## Defect formation energy and maximum shift of a host atom in a set of point defects in crystals that contain hafnium

The table below lists the defect formation energy and maximum shift of a host atom of 9 point defects in crystals that contain hafnium, as calculated with MACE-MPA-0 in MACE.

| crystal | crystal structure | defect | defect formation energy (eV) | max. shift of a host atom (Å) |
|---|---|---|---|---|
| HfTa3C4 | Pm-3m | Ta-on-Hf antisite, cell of 32 atoms | 0.97 | 0.02 |
| ZrHf3Si4Se2S2 | I4mm | Se-on-S antisite, cell of 48 atoms | 0.45 | 0.05 |
| Zr2HfN3 | Cmcm | N vacancy (next to 2 Hf and 4 Zr), cell of 23 atoms | 3.07 | 0.07 |
| HfNbN2 | P-6m2 | N vacancy, cell of 35 atoms | 2.30 | 0.08 |
| Zr2Hf3CN4 | Cm | Hf vacancy (site 2 of 3), cell of 29 atoms | 3.81 | 0.15 |
| Hf2SiSnO8 | Imm2 | Hf vacancy (site 2 of 2), cell of 23 atoms | 15.95 | 0.20 |
| ZrHfGe2O8 | I-4 | Zr-on-Ge antisite (site 2 of 2), cell of 24 atoms | -4.34 | 0.21 |
| Hf3As2S3 | P-62m | As vacancy, cell of 23 atoms | 2.03 | 0.24 |
| HfSi5N8 | I-4 | N interstitial, cell of 29 atoms | 2.12 | 0.90 |

Within this set, the maximum shift of a host atom does not follow the defect formation energy in any recognizable way. The defect formation energy ranges from -4.34 eV for the Zr-on-Ge antisite in ZrHfGe2O8 to 15.95 eV for the Hf vacancy in Hf2SiSnO8. Those 3 crystals in the table that contain silicon average 6.17 eV in defect formation energy, while the others average 1.31 eV. The energies listed refer to neutral defects and to exchange of atoms with the pure elements.